Point defects in crystals that contain carbon: density of states near the Fermi level, distance to the site's neighbours and change in volume per atom

The table that follows gathers 10 point defects in crystals that contain carbon together with their density of states near the Fermi level, distance to the site's neighbours and change in volume per atom. The values are not measured but calculated, with PBEsol as implemented in VASP.

| crystal | crystal structure | defect | DOS within 0.4 eV of the Fermi level (states/eV per atom) | mean distance to neighbours (Å) | change in volume (%) |
|---|---|---|---|---|---|
| TaNbC | P3m1 | 16.7% V | 0.4 | 2.0763 | -1.8 |
| Ti3WC4 | R-3m | 16.7% V | 0.3 | 2.0993 | -1.4 |
| CrMoC2 | P6_3/mmc | 25% Co | 0.6 | 2.0005 | -0.6 |
| Ti4TaC5 | R-3m | 6.67% N | 0.2 | 2.1892 | -0.3 |
| V2SiC | R-3m | 14.3% N | 0.9 | 1.9727 | -0.1 |
| TiC | rock salt | Mo-doped, cell of 32 atoms | 0.2 | 2.1456 | 0.0 |
| Al2CS | R3m | 25% P | 0.2 | 1.7763 | 0.3 |
| HfTiC2 | P4/mmm | F-doped, cell of 32 atoms | 0.2 | 2.3794 | 0.9 |
| Al3InC3 | P-6m2 | 8.33% Sn | 0.2 | 2.1799 | 2.0 |
| TaWCN | Pmm2 | 12.5% Si | 0.1 | 2.3440 | 3.0 |

Looking down the table, I see that the crystals with a higher density of states near the Fermi level mostly show a smaller change in volume per atom. A counterexample: V2SiC with 14.3% N (density of states near the Fermi level 0.9 states/eV per atom, change in volume per atom -0.1 %) and Ti3WC4 with 16.7% V (density of states near the Fermi level 0.3 states/eV per atom, change in volume per atom -1.4 %). The density of states near the Fermi level of V2SiC with 14.3% N is higher, yet its change in volume per atom is larger.